Table of volume per atom and density for crystals that contain bismuth

The values below are calculated, not measured. They give the volume per atom and density of 12 crystals that contain bismuth, from PET-OMat-S runs in UPET. The mean atomic mass is not a calculated result. It follows from the formula.

| crystal | structure | volume per atom (Å³) | mean atomic mass (u) | density (g/cm³) |
|---|---|---|---|---|
| Sc2AlBiO6 | R3 | 12.2 | 42 | 5.73 |
| Nb2BiAsS4 | P-3m1 | 20.9 | 75 | 5.94 |
| Sc2FeBiO6 | R3 | 12.5 | 45 | 5.98 |
| Ta2NbBiO10 | Pm | 15.1 | 59 | 6.48 |
| LaAl2BiO6 | R32 | 11.1 | 50 | 7.46 |
| CaMnBi2 | P4/nmm | 27.9 | 128 | 7.64 |
| Cu3BiP | Pmm2 | 18.5 | 86 | 7.75 |
| ScAlBi2O6 | P4/mmm | 12.2 | 59 | 7.97 |
| BiSe | rock salt | 29.0 | 144 | 8.24 |
| V3BiSb | R-3m | 18.4 | 97 | 8.72 |
| Ba3Mg2Hf3Bi10 | Amm2 | 30.9 | 171 | 9.20 |
| GaNiIrBi | Pmn2_1 | 18.3 | 132 | 12.00 |

Crystals with a higher density mostly have a higher mean atomic mass as well. There are exceptions. Compare LaAl2BiO6 and Nb2BiAsS4: density 7.46 g/cm³ and 5.94 g/cm³, mean atomic mass 50 u and 75 u. Here the crystal with the higher density has the lower mean atomic mass, against the trend. Density equals mean atomic mass divided by volume per atom. For Nb2BiAsS4 the mean atomic mass is larger than for LaAl2BiO6. But the volume per atom is larger too, 20.9 Å³ against 11.1 Å³. The volume wins, and Nb2BiAsS4 is less dense. A further case does not fit either. For ScAlBi2O6 the density is 7.97 g/cm³, and for CaMnBi2 it is 7.64 g/cm³. The density of ScAlBi2O6 is therefore higher. Its mean atomic mass, however, is lower: 59 u for ScAlBi2O6 and 128 u for CaMnBi2. CaMnBi2 is less dense than ScAlBi2O6 because its atoms take up more room. The volume per atom is 27.9 Å³ for CaMnBi2 and 12.2 Å³ for ScAlBi2O6. This is enough to outweigh the heavier atoms of CaMnBi2, since density is mass per atom over volume per atom. GaNiIrBi has the highest density in the table, 12.00 g/cm³. Sc2AlBiO6 has the lowest, 5.73 g/cm³.